Computed mean nearest-neighbour distance, formation energy and density: crystals of space group I-4m2

For this exercise we took 11 crystals of space group I-4m2 and calculated their mean nearest-neighbour distance, formation energy and density with PBEsol, using the unnamed plane-wave code. The results are in the table.

| crystal | mean nearest-neighbour distance (Å) | formation energy (eV/atom) | density (g/cm³) |
|---|---|---|---|
| HfCoNiSi2 | 2.36 | -0.8087 | 8.93 |
| Y5Sc3In4N12 | 2.29 | -1.1713 | 6.41 |
| GaGe | 2.63 | 0.1023 | 6.51 |
| ScGeSbSe4 | 2.72 | -0.6715 | 5.46 |
| Cu2PtRh | 2.64 | 0.0090 | 13.61 |
| ScNbO4 | 1.99 | -3.1263 | 4.29 |
| AlGa4N5 | 1.93 | -0.7540 | 5.58 |
| VWO4 | 1.93 | -2.1707 | 8.12 |
| ThHfSi2O8 | 1.74 | -3.2731 | 6.83 |
| Ge4Pb | 2.54 | 0.1621 | 6.32 |
| La3Ge2N3O4 | 2.12 | -1.8905 | 7.38 |

Looking down the density column, we found the largest value for Cu2PtRh (13.61 g/cm³) and the smallest for ScNbO4 (4.29 g/cm³). In this set of crystals, the density told us little about the mean nearest-neighbour distance. We saw no clear pattern between them.